Calculated Debye temperature, Young's modulus and longitudinal speed of sound for crystals that contain tungsten

Here we look at 11 crystals that contain tungsten. Their Debye temperature, Young's modulus and longitudinal speed of sound were calculated with MACE-MPA-0, using MACE, and are given in the table.

| crystal | structure | elastic Debye temperature (K) | Young's modulus (GPa) | longitudinal speed of sound (km/s) |
|---|---|---|---|---|
| VWB4 | Pmma | 738 | 470.36 | 7.72 |
| WMo3N4 | Fmm2 | 681 | 549.79 | 8.00 |
| NbWMoSi6 | Imm2 | 652 | 396.93 | 7.94 |
| VWSi3Ge | Amm2 | 585 | 347.01 | 6.98 |
| Zr2WMoSi8 | C222 | 546 | 263.17 | 7.07 |
| VWSi2Ge2 | P4mm | 516 | 297.56 | 6.22 |
| Co2W2BP | Pmn2_1 | 486 | 366.74 | 6.26 |
| Pt3Ir5WMo7 | Pm | 419 | 414.03 | 5.69 |
| NbWSi2 | Pmc2_1 | 376 | 191.15 | 5.69 |
| FeW3 | Fm-3m | 329 | 265.84 | 4.93 |
| Cs2WCl6 | Fm-3m | 103 | 9.11 | 1.70 |

Most of the time, the crystals whose Young's modulus is higher are also the ones whose Debye temperature is higher. One case that goes against this is Pt3Ir5WMo7 compared with VWSi3Ge. With a Young's modulus of 414.03 GPa against 347.01 GPa, Pt3Ir5WMo7 has the higher Young's modulus, but its Debye temperature of 419 K is lower than the 585 K of VWSi3Ge. On average, the Young's modulus is 405.98 GPa for the 4 crystals that contain molybdenum and 278.25 GPa for the rest.